## Tin-doped crystals: calculated distance to the site's neighbours and substitution energy

Using UPET with PET-OMAD-S, we calculated the distance to the site's neighbours and substitution energy of 16 tin-doped crystals, and the results are collected in the table.

```
crystal      crystal structure                      defect  mean distance to neighbours (Å)  substitution energy (eV)
AlNi                 CsCl type  Sn-doped, cell of 32 atoms                             2.56                      1.38
Nb4Al3                  P6/mmm  Sn-doped, cell of 28 atoms                             2.86                      0.91
Al                         fcc  Sn-doped, cell of 27 atoms                             2.92                      0.69
Al2SbAs                  P-4m2  Sn-doped, cell of 32 atoms                             2.72                      0.67
SrAl2Si2                 P-3m1  Sn-doped, cell of 30 atoms                             2.64                      0.62
B2SbAs                   P-4m2  Sn-doped, cell of 32 atoms                             2.23                      0.58
InAs               zinc blende  Sn-doped, cell of 32 atoms                             2.64                      0.36
Al2GaIn2Sb5               Imm2  Sn-doped, cell of 30 atoms                             2.82                      0.27
Nb2AlC                P6_3/mmc  Sn-doped, cell of 32 atoms                             3.00                      0.17
Al2GaInN4                  R3m  Sn-doped, cell of 32 atoms                             2.05                      0.08
Sc3InN4                   C2/m  Sn-doped, cell of 48 atoms                             2.23                      0.04
Ti2GaC                P6_3/mmc  Sn-doped, cell of 32 atoms                             2.96                     -0.16
Mg5Pb                    P-62m  Sn-doped, cell of 36 atoms                             3.22                     -0.28
PdPb2                   I4/mcm  Sn-doped, cell of 24 atoms                             3.37                     -0.32
Si3Ge4C                    R3m  Sn-doped, cell of 32 atoms                             2.49                     -0.76
PbO2                      Pnma  Sn-doped, cell of 24 atoms                             2.17                     -2.27
```

Between substitution energy and distance to the site's neighbours, the table shows no evident link.